### Calculated formation energy and lattice parameter b for crystals of space group Pm that contain sulfur

Here we look at 8 crystals of space group Pm that contain sulfur. For each one the table gives formation energy and lattice parameter b, calculated with rev-vdW-DF2 using CP2K.

| crystal | formation energy (eV/atom) | b (Å) |
|---|---|---|
| Sn4Te2SeS | -0.3899 | 4.395 |
| Cd5HgS6 | -0.6584 | 4.196 |
| Ge4TeSe2S | -0.2716 | 3.967 |
| Sn4TeSe3S4 | -0.3399 | 3.855 |
| Ti2Sn2Se3S5 | -0.8386 | 3.605 |
| Nb3WTe7S | -0.4203 | 3.536 |
| Re3WTe7S | -0.0103 | 3.466 |
| ReSeS | -0.3509 | 3.097 |

The formation energy is highest for Re3WTe7S (-0.0103 eV/atom) and lowest for Ti2Sn2Se3S5 (-0.8386 eV/atom). The formation energy does not follow the lattice parameter b in any obvious way. Neither one rises or falls with the other across the table. It helps to look at a subset. Among the crystals, 5 contain tellurium. Their mean formation energy is -0.2864 eV/atom, against -0.6160 eV/atom for the remaining ones.